Sheets that contain gallium, calculated mean nearest-neighbour distance and layer spacing

The table below lists the mean nearest-neighbour distance and layer spacing of 7 sheets that contain gallium, calculated with CHGNet 0.3.0+D3(BJ) in the chgnet package.

\begin{tabular}{lrrr}
\hline
crystal & form & mean nearest-neighbour distance (Å) & layer spacing (Å) \\
\hline
GaInSeS & turned 180°, Se over Ga & 2.4975 & 8.1489 \\
GaIn3Se4 & 2 layers & 2.5733 & 8.1838 \\
GaInSe2 & 2 layers & 2.4785 & 8.2196 \\
YGaSe3 & 2 layers & 2.5444 & 9.7789 \\
GaInS2 & 2 layers & 2.4505 & 7.9354 \\
GaS & 3 layers & 2.3448 & 7.4101 \\
Ga2TeSe & 3 layers & 2.5088 & 8.1642 \\
\hline
\end{tabular}

The largest mean nearest-neighbour distance in the table was found for GaIn3Se4, at 2.5733 Å. The smallest mean nearest-neighbour distance was that of GaS, at 2.3448 Å. As a tendency, a larger layer spacing went with a larger mean nearest-neighbour distance in this table. An exception to this was found in GaInSe2 compared with Ga2TeSe: 8.2196 Å against 8.1642 Å for the layer spacing, which is larger for GaInSe2, but 2.4785 Å against 2.5088 Å for the mean nearest-neighbour distance, which is smaller for GaInSe2.